Calculated density, c-axis Drude plasma energy, product of resistivity and mean free path and formation energy of crystals that contain zirconium

For 18 crystals that contain zirconium, the density, c-axis Drude plasma energy, product of resistivity and mean free path and formation energy were calculated with r2SCAN using the unnamed plane-wave code, and the results are collected in the following table.

```
crystal	structure	density (g/cm³)	c-axis Drude plasma energy (eV)	resistivity × mean free path (×10⁻¹⁶ Ω m²)	formation energy (eV/atom)
ZrNb2CN2	I4/mmm	7.67	3.92	7.78	-1.1489
ZrHfAsC	P3m1	9.14	2.56	15.13	-0.9564
ScZrN2	R-3m	5.82	6.32	10.43	-2.1079
ZrTiGe	I4/mmm	6.40	3.21	13.79	-0.5167
Zr2RuN3	P-3m1	8.09	5.11	12.26	-1.2112
Zr2NbN3	P-3m1	7.58	7.49	7.16	-1.6720
ZrHfRuN3	P3m1	10.35	4.87	12.10	-1.1942
Zr2HfC3	P-3m1	8.53	3.33	30.71	-1.0889
ZrHfSiN3	I4mm	8.75	1.90	22.98	-1.1438
Zr2VCN2	P3m1	6.77	3.32	12.69	-1.3991
ZrNbCN	P3m1	7.48	4.14	26.29	-1.2013
Zr2TiZn	P4/mmm	6.29	3.45	10.01	-0.1205
ZrHfTiN3	P3m1	8.98	6.83	8.22	-1.8992
ZrNbSi2	R-3m	5.47	3.32	14.72	-0.5017
Zr3C2	P-3m1	6.28	2.45	16.31	-0.8977
ZrTa2C3	I4/mmm	11.59	7.04	9.16	-0.8452
ZrWSi	P3m1	9.22	2.88	16.43	0.0589
ZrAs	R3m	6.74	1.38	55.11	-1.3018
```

In these crystals, a larger product of resistivity and mean free path generally goes along with a lower c-axis Drude plasma energy. The trend does not hold for every pair. For ZrNbCN the product of resistivity and mean free path is 26.29 ×10⁻¹⁶ Ω m², larger than the 13.79 ×10⁻¹⁶ Ω m² of ZrTiGe, but the c-axis Drude plasma energy of ZrNbCN is 4.14 eV, which is higher than the 3.21 eV found for ZrTiGe.